Minimum direct gap and ionisation energy across films with (110) faces

The numbers below are calculated, not measured. They give minimum direct gap and ionisation energy for 14 films with (110) faces, from LAK runs in VASP. The structures were relaxed first, with r2SCAN. These calculations used them as they were.

```
crystal,crystal structure,film,minimum direct gap (eV),ionisation energy (eV)
InSb(110),zinc blende,11.5 Å,0.9,4.70
RbNaF2(110),P4/mmm,13.2 Å,5.2,5.95
BeSiAs2(110),I-42d,11.3 Å,1.5,5.50
TiO2(110),I4_1/amd,5.3 Å,3.4,7.61
NbN(110),I4_1md,5.1 Å,0.3,3.05
SnPbTe2(110),P4/mmm,12.7 Å,0.7,4.09
AlPO4(110),C222_1,5.1 Å,6.6,8.86
HfSnS4(110),Imma,10.3 Å,1.6,6.54
Ca2AuBi(110),Heusler,5.3 Å,0.5,3.33
TaAlO4(110),I4_1md,4.6 Å,4.4,8.39
TiCoBi(110),half-Heusler,8.4 Å,0.4,4.26
AlN(110),zinc blende,9.3 Å,3.5,5.87
BAs(110),zinc blende,11.8 Å,1.7,5.40
ScNiSb(110),half-Heusler,12.8 Å,0.2,3.90
```

Of all these crystals, AlPO4(110) has the highest ionisation energy and NbN(110) the lowest. The values are 8.86 eV and 3.05 eV. There is a rough trend. A higher ionisation energy mostly comes with a larger minimum direct gap. The trend breaks for TiO2(110) and RbNaF2(110). Their ionisation energies are 7.61 eV and 5.95 eV, their minimum direct gaps 3.4 eV and 5.2 eV. So TiO2(110) has the higher ionisation energy but a smaller minimum direct gap. I split the table. The 3 crystals that contain oxygen average 8.29 eV in ionisation energy. The remaining ones average 4.78 eV.